Below are the surface energy, maximum atomic spin moment and work function of 14 films with (10-10) faces. They were calculated with GPAW, using PBE.

| crystal | crystal structure | film | surface energy (J/m²) | max. spin moment of an atom (μB) | work function (eV) |
|---|---|---|---|---|---|
| NiPt(10-10) | R-3m | 4.7 Å | 1.9 | 0.943 | 5.2 |
| CrSb(10-10) | NiAs type | 10.4 Å | 0.9 | 2.911 | 4.8 |
| MnZnTe2(10-10) | P-3m1 | 7.1 Å | 0.2 | 4.021 | 4.8 |
| NbMnAs2(10-10) | P-3m1 | 6.2 Å | 1.0 | 3.241 | 4.8 |
| MgNiO2(10-10) | R-3m | 5.2 Å | 1.5 | 1.327 | 4.7 |
| CoRh(10-10) | R-3m | 6.1 Å | 2.2 | 1.993 | 4.6 |
| MnFeTe2(10-10) | P-3m1 | 10.8 Å | 0.5 | 3.619 | 4.6 |
| MnNiTe2(10-10) | P-3m1 | 7.0 Å | 0.3 | 3.601 | 4.6 |
| MnSb(10-10) | NiAs type | 14.2 Å | 0.8 | 3.322 | 4.6 |
| FeNi(10-10) | R-3m | 5.8 Å | 2.2 | 2.854 | 4.6 |
| CoAg(10-10) | R-3m | 4.7 Å | 1.1 | 1.890 | 4.5 |
| CrTe(10-10) | NiAs type | 10.7 Å | 0.4 | 3.468 | 4.5 |
| Fe2Ni(10-10) | P-3m1 | 10.5 Å | 2.2 | 2.819 | 4.2 |
| Al2Co(10-10) | P-3m1 | 9.5 Å | 1.1 | 1.514 | 4.2 |

As a tendency, the maximum atomic spin moment was smaller for crystals with a higher surface energy. FeNi(10-10) and Al2Co(10-10) did not follow this tendency. FeNi(10-10) had the higher surface energy of the two (2.2 J/m² against 1.1 J/m²), but its maximum atomic spin moment of 2.854 μB was larger than the 1.514 μB of Al2Co(10-10). Of the entries, 4 contain tellurium. Their mean maximum atomic spin moment was 3.677 μB, compared with 2.281 μB for the others. The largest maximum atomic spin moment was found for MnZnTe2(10-10), at 4.021 μB. The smallest maximum atomic spin moment belonged to NiPt(10-10), at 0.943 μB.